# Calculated values of volume per atom and basal-plane Drude plasma energy for crystals of space group I4/mmm

Listed below are the volume per atom and basal-plane Drude plasma energy of 13 crystals of space group I4/mmm, as calculated with PBEsol in VASP 6.6.1. Unlike the other quantities, the mean atomic mass was not calculated but derived from the formula.

| crystal | mean atomic mass (u) | volume per atom (Å³) | basal-plane Drude plasma energy (eV) |
|---|---|---|---|
| W2Mo3 | 131 | 15.5 | 8.06 |
| ZrTi2N3 | 38 | 10.3 | 7.53 |
| TiSi2 | 35 | 13.9 | 6.17 |
| AuPt3 | 196 | 15.5 | 6.07 |
| Pt2Si | 139 | 15.3 | 6.03 |
| LuAu2B2C | 100 | 13.3 | 5.25 |
| LaAu2Ge2 | 136 | 20.3 | 4.66 |
| Zr2Cd | 98 | 21.4 | 4.33 |
| BaIn4 | 119 | 29.3 | 4.10 |
| Hf2Cu | 140 | 18.0 | 3.93 |
| KNi2Se2 | 63 | 19.3 | 3.71 |
| ZrAu2 | 162 | 18.2 | 2.61 |
| RbSe2 | 81 | 32.7 | 1.99 |

The highest basal-plane Drude plasma energy in the table is found for W2Mo3 (8.06 eV), and the lowest basal-plane Drude plasma energy for RbSe2 (1.99 eV). In most cases, the volume per atom is smaller where the basal-plane Drude plasma energy is higher. An exception to this tendency is provided by W2Mo3 and LuAu2B2C: W2Mo3 has the higher basal-plane Drude plasma energy of the two (8.06 eV against 5.25 eV), yet its volume per atom (15.5 Å³) is larger than that of LuAu2B2C (13.3 Å³).